## Data: mean nearest-neighbour distance and formation energy of crystals that contain aluminium

Calculated mean nearest-neighbour distance and formation energy of 20 crystals that contain aluminium are given below. Method: PBEsol. Program: VASP 6.6.1.

| crystal | structure | mean nearest-neighbour distance (Å) | formation energy (eV/atom) |
|---|---|---|---|
| Zr6AlSiC4 | P-6m2 | 2.38 | -0.86 |
| Al3NiCu2 | Fmm2 | 2.42 | -0.16 |
| Al3CoPtRh | Immm | 2.52 | -0.88 |
| AlIn4As4P | Cm | 2.54 | -0.24 |
| AlCo4Si3Ge4 | I-42m | 2.34 | -0.36 |
| Al2O3 | Pbcn | 1.86 | -3.06 |
| AlGa5P6 | P3m1 | 2.35 | -0.43 |
| LaZrAl8 | C2/m | 2.67 | -0.19 |
| Ti3Al2Mo3C4 | P3m1 | 2.21 | -0.53 |
| Al2CoNi2 | Imm2 | 2.39 | -0.26 |
| AlInAg2Se4 | Ama2 | 2.46 | -0.43 |
| Y2Al5InN8 | R-3m | 2.14 | -1.11 |
| Al4AsP3 | R-3m | 2.52 | -0.34 |
| AlIn2SbAs2 | Cm | 2.56 | -0.19 |
| Al7Si7Ge2 | P3m1 | 2.41 | 0.29 |
| ScAlBi2O6 | P4/mmm | 2.06 | -2.13 |
| AlCdAuO4 | R3m | 2.00 | -1.25 |
| CrAlMo4N6 | R3 | 2.07 | -0.66 |
| AlWS4 | Cmmm | 2.35 | -0.60 |
| Al2Cl5F | I4/mmm | 2.14 | -1.61 |

As a tendency, mean nearest-neighbour distance is larger in crystals whose formation energy is higher. The tendency does not hold for AlCo4Si3Ge4 and Al3CoPtRh. Although the formation energy of AlCo4Si3Ge4 (-0.36 eV/atom) is higher than that of Al3CoPtRh (-0.88 eV/atom), its mean nearest-neighbour distance (2.34 Å) is smaller than that of Al3CoPtRh (2.52 Å). Crystals that contain oxygen (3 of them) average -2.15 eV/atom in formation energy. The remaining crystals average -0.50 eV/atom.